## Band gap and effective hole mass of crystals of three elements

For 7 crystals of three elements, we calculated the band gap and effective hole mass. The calculations used WC and were carried out in FLEUR MaX-R8.1. The atomic positions and cells come from an earlier relaxation with PBEsol. Unlike the other columns, the mean atomic mass is not a calculated value. It is read off the formula.

| crystal | band gap (eV) | hole mass (mₑ) | mean atomic mass (u) |
|---|---|---|---|
| CaBe2P2 (P-3m1) | 0.6 | 0.26 | 24 |
| TiSiC2 (R3m) | 1.2 | 1.33 | 25 |
| Ca2PCl (R-3m) | 1.3 | 0.70 | 37 |
| KYO2 (R-3m) | 4.0 | 1.04 | 40 |
| Ba2RuH6 (Fm-3m) | 1.8 | 4.74 | 42 |
| GdLuO3 (P-3m1) | 3.2 | 0.99 | 76 |
| TlPbBr3 (cubic perovskite) | 1.4 | 0.12 | 130 |

At the top of the band gap scale sits KYO2, with 4.0 eV. At the bottom sits CaBe2P2, with 0.6 eV. Crystals with a higher mean atomic mass tend to have a larger band gap as well. Compare TlPbBr3 with KYO2. The mean atomic mass is 130 u for TlPbBr3 and 40 u for KYO2. The band gap is 1.4 eV for TlPbBr3 and 4.0 eV for KYO2. So TlPbBr3 has the higher mean atomic mass but the smaller band gap.